## Defect formation energy and maximum shift of a host atom for point defects in crystals that contain cadmium

Below are defect formation energy and maximum shift of a host atom of 19 point defects in crystals that contain cadmium, all computed with SevenNet-0 in SevenNet.

<table>
<tr><th>crystal</th><th>crystal structure</th><th>defect</th><th>defect formation energy (eV)</th><th>max. shift of a host atom (Å)</th></tr>
<tr><td>Cd2HgSeS2</td><td>P3m1</td><td>Cd-on-Hg antisite, cell of 24 atoms</td><td>−1.01</td><td>0.02</td></tr>
<tr><td>LiCdAg2</td><td>Heusler</td><td>Ag-on-Cd antisite, cell of 32 atoms</td><td>0.23</td><td>0.03</td></tr>
<tr><td>Mg2ZnCdO4</td><td>R-3m</td><td>Cd vacancy, cell of 31 atoms</td><td>2.83</td><td>0.09</td></tr>
<tr><td>Zn5Cd2Se2S5</td><td>R3m</td><td>Zn vacancy (site 1 of 5), cell of 41 atoms</td><td>3.39</td><td>0.12</td></tr>
<tr><td>CdO</td><td>rock salt</td><td>Cd vacancy, cell of 31 atoms</td><td>0.51</td><td>0.14</td></tr>
<tr><td>ScAlCdO4</td><td>R3m</td><td>Cd vacancy, cell of 27 atoms</td><td>4.10</td><td>0.16</td></tr>
<tr><td>ZnAl3GaCdO8</td><td>R3m</td><td>Zn-on-Al antisite, cell of 28 atoms</td><td>5.35</td><td>0.18</td></tr>
<tr><td>CdSnF6</td><td>R-3</td><td>Cd vacancy, cell of 31 atoms</td><td>8.12</td><td>0.18</td></tr>
<tr><td>CdCl2</td><td>–</td><td>Cl vacancy, sheet, cell of 35 atoms</td><td>0.05</td><td>0.29</td></tr>
<tr><td>Ga2CdTe4</td><td>I-4</td><td>Te-on-Ga antisite (site 2 of 2), cell of 35 atoms</td><td>1.26</td><td>0.29</td></tr>
<tr><td>ZnAl4CdO8</td><td>F-43m</td><td>Al vacancy, cell of 27 atoms</td><td>10.91</td><td>0.32</td></tr>
<tr><td>Na2Li4CdCl8</td><td>I4/mmm</td><td>Cd-on-Na antisite, cell of 30 atoms</td><td>1.86</td><td>0.33</td></tr>
<tr><td>Cd6TeSe3S2</td><td>Pm</td><td>Cd interstitial, cell of 25 atoms</td><td>1.01</td><td>0.40</td></tr>
<tr><td>MgCdF4</td><td>Cmmm</td><td>F vacancy (4-fold site), +1.5% biaxial strain in the (010) plane, cell of 23 atoms</td><td>3.89</td><td>0.42</td></tr>
<tr><td>CdPbSeS</td><td>R3m</td><td>S-on-Pb antisite, cell of 28 atoms</td><td>1.72</td><td>0.42</td></tr>
<tr><td>Li2CdPd</td><td>Heusler</td><td>Li vacancy, cell of 31 atoms</td><td>0.69</td><td>0.48</td></tr>
<tr><td>MgZn3Cd2O6</td><td>P3m1</td><td>O vacancy (site 2 of 6), cell of 35 atoms</td><td>3.87</td><td>0.53</td></tr>
<tr><td>MgZnCd2O4</td><td>Pm</td><td>O interstitial, cell of 33 atoms</td><td>1.28</td><td>0.89</td></tr>
<tr><td>CdAs2O6</td><td>P-31m</td><td>As interstitial, cell of 28 atoms</td><td>3.68</td><td>1.69</td></tr>
</table>

No clear link between defect formation energy and maximum shift of a host atom appears here.